# Elastic constant C44, mean nearest-neighbour distance and elastic constant C13 in a set of crystals of space group R3m

The elastic constant C44, mean nearest-neighbour distance and elastic constant C13 shown for the following 9 crystals of space group R3m were obtained by calculation, with SevenNet-l3i5+D3(BJ) as the method and SevenNet 0.13.0 as the code.

```
crystal,C44 (GPa),mean nearest-neighbour distance (Å),C13 (GPa)
Cs2SI3Br3,3,2.92,7.3
BiSbTeSe2,23,2.91,24.5
BiSbSe3,24,2.87,28.5
Mg2PBr,5,2.47,22.8
WS2,15,2.41,17.4
MoS2,13,2.40,19.4
Si4SnC5,96,1.90,102.6
ZnGeN2,66,1.88,87.3
ZnSiN2,70,1.78,110.2
```

In most cases, a crystal whose elastic constant C44 is higher has a smaller mean nearest-neighbour distance. Compare BiSbSe3 with MoS2: the elastic constant C44 is 24 GPa for BiSbSe3 and 13 GPa for MoS2, so BiSbSe3 has the higher elastic constant C44. Its mean nearest-neighbour distance, however, is larger, 2.87 Å against 2.40 Å. Among these crystals, Cs2SI3Br3 has the largest mean nearest-neighbour distance (2.92 Å) and ZnSiN2 the smallest (1.78 Å).